Using GPAW 26.7.0 at the r2SCAN level, the minimum optical phonon frequency, formation energy, band gap and mean nearest-neighbour distance were obtained for 7 crystals of space group I-4m2. They are listed below.

| crystal | min. optical phonon at Γ (cm⁻¹) | formation energy (eV/atom) | band gap (eV) | mean nearest-neighbour distance (Å) |
|---|---|---|---|---|
| Lu2H2C | 97.9 | −0.318 | 0.7 | 2.122 |
| SiGe5 | 80.2 | 0.009 | 0.7 | 2.435 |
| Ga2InSb3 | 45.2 | −0.231 | 0.1 | 2.691 |
| ZnCd2SeS2 | 42.0 | −0.831 | 1.5 | 2.469 |
| In3Sb2As | 40.8 | −0.280 | 0.0 | 2.749 |
| Cd3Se2S | 39.9 | −0.772 | 1.1 | 2.602 |
| Hg3Te2Se | 15.2 | −0.237 | 0.0 | 2.775 |

- The mean nearest-neighbour distance ranges from 2.122 Å for Lu2H2C to 2.775 Å for Hg3Te2Se.
- The mean nearest-neighbour distance tends to fall as the minimum optical phonon frequency rises.
- Ga2InSb3 and ZnCd2SeS2 go against this: Ga2InSb3 has the higher minimum optical phonon frequency (45.2 cm⁻¹ against 42.0 cm⁻¹), yet its mean nearest-neighbour distance is larger (2.691 Å against 2.469 Å).